This table holds calculated mean nearest-neighbour distance, formation energy, transverse speed of sound and Poisson's ratio for 21 crystals that contain silicon. The method was PET-OMat-S, run in UPET.

<table>
<tr><th>crystal</th><th>structure</th><th>mean nearest-neighbour distance (Å)</th><th>formation energy (eV/atom)</th><th>transverse speed of sound (km/s)</th><th>Poisson's ratio</th></tr>
<tr><td>PdPtSi</td><td>Amm2</td><td>2.455</td><td>-0.67</td><td>1.97</td><td>0.3786</td></tr>
<tr><td>VIrSi</td><td>P-62m</td><td>2.453</td><td>-0.61</td><td>2.81</td><td>0.3150</td></tr>
<tr><td>VPt7Si5Ge3</td><td>Pm</td><td>2.470</td><td>-0.54</td><td>2.16</td><td>0.3420</td></tr>
<tr><td>NbSi2</td><td>P6_222</td><td>2.593</td><td>-0.54</td><td>4.70</td><td>0.2102</td></tr>
<tr><td>La4Mn3FeSi4</td><td>Pmm2</td><td>2.613</td><td>-0.53</td><td>2.21</td><td>0.0302</td></tr>
<tr><td>NiIrSi</td><td>P-62m</td><td>2.325</td><td>-0.52</td><td>2.46</td><td>0.3569</td></tr>
<tr><td>ZrHfTi2Si4Ge4</td><td>P2</td><td>2.619</td><td>-0.46</td><td>3.55</td><td>0.2184</td></tr>
<tr><td>Ir3RuSi8</td><td>C2/m</td><td>2.462</td><td>-0.45</td><td>2.40</td><td>0.3832</td></tr>
<tr><td>PdPtSiGe</td><td>P2_1</td><td>2.491</td><td>-0.41</td><td>2.00</td><td>0.3143</td></tr>
<tr><td>CoNiRuSi6</td><td>Imm2</td><td>2.348</td><td>-0.38</td><td>2.90</td><td>0.3780</td></tr>
<tr><td>Mn4Fe7RhSi4</td><td>P-43m</td><td>2.411</td><td>-0.37</td><td>3.88</td><td>0.3053</td></tr>
<tr><td>TiVSiGe</td><td>Cm</td><td>2.596</td><td>-0.34</td><td>3.25</td><td>0.3114</td></tr>
<tr><td>FeCoSiGe</td><td>P2_1</td><td>2.325</td><td>-0.32</td><td>3.51</td><td>0.2744</td></tr>
<tr><td>Si2PbN4</td><td>I-42d</td><td>1.813</td><td>-0.31</td><td>3.58</td><td>0.2991</td></tr>
<tr><td>IrMoSiGe</td><td>Pmm2</td><td>2.612</td><td>-0.18</td><td>2.30</td><td>0.3692</td></tr>
<tr><td>SiGeSn4N8</td><td>Pm</td><td>1.907</td><td>0.02</td><td>2.71</td><td>0.3604</td></tr>
<tr><td>Si4Ge5Sn</td><td>Cm</td><td>2.436</td><td>0.05</td><td>3.24</td><td>0.2196</td></tr>
<tr><td>TiCo6Si3Pb3</td><td>P3m1</td><td>2.480</td><td>0.06</td><td>1.99</td><td>0.3774</td></tr>
<tr><td>Si4GeSn</td><td>P3m1</td><td>2.406</td><td>0.10</td><td>3.55</td><td>0.2289</td></tr>
<tr><td>VSi5SnC5</td><td>Cm</td><td>1.955</td><td>0.20</td><td>5.11</td><td>0.2262</td></tr>
<tr><td>Si5Pb3</td><td>Pmm2</td><td>2.504</td><td>0.34</td><td>1.37</td><td>0.3972</td></tr>
</table>

For VSi5SnC5, the transverse speed of sound is 5.11 km/s. No other crystal here reaches that. At the other end stands Si5Pb3, with 1.37 km/s. Where the Poisson's ratio is higher, the transverse speed of sound is mostly lower. Check Mn4Fe7RhSi4 and La4Mn3FeSi4 for yourself. Mn4Fe7RhSi4 has the higher Poisson's ratio (0.3053, against 0.0302 for La4Mn3FeSi4), yet its transverse speed of sound (3.88 km/s) is higher than that of La4Mn3FeSi4 (2.21 km/s). Of the crystals listed, 3 contain platinum. Their transverse speed of sound averages 2.04 km/s, against 3.08 km/s for the others. With 0.2289 and 0.2262, the Poisson's ratio of Si4GeSn and VSi5SnC5 is nearly the same. The transverse speed of sound of Si4GeSn is 3.55 km/s, that of VSi5SnC5 is 5.11 km/s.